## Point defects in crystals that contain tellurium: defect formation energy and gap between filled and empty levels

I used VASP 6.6.1 with PBEsol to calculate the defect formation energy and gap between filled and empty levels of 13 point defects in crystals that contain tellurium, and the table lists the results.

```
crystal     crystal structure                                                                         defect  defect formation energy (eV)  gap between filled and empty levels (eV)
Mg4TeSeS2                Cmmm                                                   Se vacancy, cell of 31 atoms                         3.669                                     0.660
HfTeSe                      –                                     Te-on-Se antisite, sheet, cell of 36 atoms                         0.839                                     0.000
ZnCdTeSe                 P3m1                                                   Te vacancy, cell of 35 atoms                         2.909                                     1.009
Cd2TeSe                 P-4m2                                                   Se vacancy, cell of 31 atoms                         2.754                                     1.094
Hf4Te4SeS3                  –                              Te vacancy (site 2 of 2), sheet, cell of 35 atoms                         2.214                                     0.000
Ge3SnTe4                   Cm                                     Te vacancy (site 3 of 4), cell of 31 atoms                         1.613                                     0.000
GeTe                      R3m  Te-on-Ge antisite, −1.6% biaxial strain in the (0001) plane, cell of 32 atoms                         0.794                                     0.000
Zn6TeSe3S2                 Pm                                      S vacancy (site 2 of 2), cell of 23 atoms                         3.695                                     0.878
Mg2CdHgTe4                 Pm                                            Te-on-Hg antisite, cell of 32 atoms                         1.700                                     0.696
SnPbTe2                  Cmmm     Pb-on-Sn antisite, −1% biaxial strain in the (110) plane, cell of 32 atoms                        -0.156                                     0.020
SnPb4TeS4                 R3m                                      S vacancy (site 4 of 4), cell of 29 atoms                         1.976                                     0.095
GeBi2Te4                    –                                            Ge vacancy, sheet, cell of 27 atoms                         1.518                                     0.000
MnCdTe2                    Cm                           Te vacancy (next to 3 Cd and 1 Mn), cell of 31 atoms                         2.343                                     0.523
```

The defect formation energy ranges from -0.156 eV for the Pb-on-Sn antisite in SnPbTe2 to 3.695 eV for the S vacancy in Zn6TeSe3S2. Crystals with a larger gap between filled and empty levels mostly have a higher defect formation energy as well. The tendency does not hold for the Pb-on-Sn antisite in SnPbTe2 and the Te vacancy in Hf4Te4SeS3. The gap between filled and empty levels is 0.020 eV for the Pb-on-Sn antisite in SnPbTe2 and 0.000 eV for the Te vacancy in Hf4Te4SeS3, so it is larger for the Pb-on-Sn antisite in SnPbTe2, whereas the defect formation energy of the Pb-on-Sn antisite in SnPbTe2 (-0.156 eV) is lower than that of the Te vacancy in Hf4Te4SeS3 (2.214 eV).